Below are 9 films with (010) faces that contain tungsten with their mean nearest-neighbour distance, density of states near the Fermi level, work function and surface energy. Each value was calculated in GPAW 26.7.0 with PBEsol.

```
crystal,crystal structure,film,mean nearest-neighbour distance (Å),DOS within 0.2 eV of the Fermi level (states/eV per atom),work function (eV),surface energy (J/m²)
WSiGe(010),Pmmn,8.0 Å,2.591,0.7,4.52,2.2
TiAl5AgW2(010),Fmm2,20.2 Å,2.621,0.7,4.48,1.8
ReW3(010),Immm,6.6 Å,2.658,0.8,4.93,3.5
TaAgW3(010),Cm,4.6 Å,2.630,1.1,4.65,2.6
Ta2VW3(010),Cmmm,6.8 Å,2.682,0.9,4.91,3.1
NbAl6W(010),C2/m,7.7 Å,2.645,0.5,4.49,2.0
Ta2WMo(010),Immm,4.6 Å,2.649,1.2,4.75,2.9
NbWSi2Ge2(010),Cm,8.2 Å,2.591,0.6,4.68,2.5
W2Si3Ge(010),Amm2,9.1 Å,2.533,0.5,4.44,2.3
```

ReW3(010) has the largest work function in the table, 4.93 eV. W2Si3Ge(010) has the smallest work function, 4.44 eV. Sorting by surface energy roughly sorts by work function too. Crystals with a higher surface energy mostly have a larger work function.

W2Si3Ge(010) is an exception. Its surface energy is higher than that of NbAl6W(010) (2.3 J/m² against 2.0 J/m²). Yet its work function is smaller: 4.44 eV against 4.49 eV. 3 crystals in the table contain tantalum. Their mean work function is 4.77 eV, against 4.59 eV for the rest.